Computed minimum direct gap and electron affinity across films with (010) faces

Using GPAW 26.7.0 with PBEsol, we obtained the minimum direct gap and electron affinity of 11 films with (010) faces, listed below. The crystal structures were relaxed beforehand with PBE.

<table>
<tr><th>crystal</th><th>crystal structure</th><th>film</th><th>minimum direct gap (eV)</th><th>electron affinity (eV)</th></tr>
<tr><td>PbF2(010)</td><td>Pnma</td><td>7.8 Å</td><td>4.3</td><td>2.204</td></tr>
<tr><td>ZrHfO4(010)</td><td>Pmmn</td><td>5.4 Å</td><td>2.6</td><td>2.355</td></tr>
<tr><td>TeO2(010)</td><td>P2_12_12_1</td><td>7.7 Å</td><td>2.9</td><td>2.533</td></tr>
<tr><td>ScGaN2(010)</td><td>Pmmn</td><td>9.0 Å</td><td>1.8</td><td>2.743</td></tr>
<tr><td>GaAlN2(010)</td><td>Pmc2_1</td><td>16.5 Å</td><td>2.3</td><td>3.624</td></tr>
<tr><td>SiO2(010)</td><td>Pna2_1</td><td>14.2 Å</td><td>4.1</td><td>3.808</td></tr>
<tr><td>ZnHg2Se2S(010)</td><td>Cm</td><td>6.3 Å</td><td>1.1</td><td>4.532</td></tr>
<tr><td>Zn2Cd2Hg2Te3Se3(010)</td><td>–</td><td>9 Å, Se at the surface</td><td>0.8</td><td>4.572</td></tr>
<tr><td>CaV2O6(010)</td><td>C2/m</td><td>5.5 Å</td><td>2.7</td><td>4.788</td></tr>
<tr><td>Ta2O5(010)</td><td>Pmmn</td><td>19.7 Å</td><td>1.7</td><td>4.858</td></tr>
<tr><td>Au2O3(010)</td><td>Fdd2</td><td>13.0 Å</td><td>0.2</td><td>5.978</td></tr>
</table>

- The electron affinity ranges from 2.204 eV for PbF2(010) to 5.978 eV for Au2O3(010).
- The minimum direct gap and the electron affinity broadly move in opposite directions: where the minimum direct gap is larger, the electron affinity is mostly smaller.
- SiO2(010) and ZrHfO4(010) go against this trend: SiO2(010) has the larger minimum direct gap of the two (4.1 eV against 2.6 eV), yet its electron affinity is larger (3.808 eV against 2.355 eV).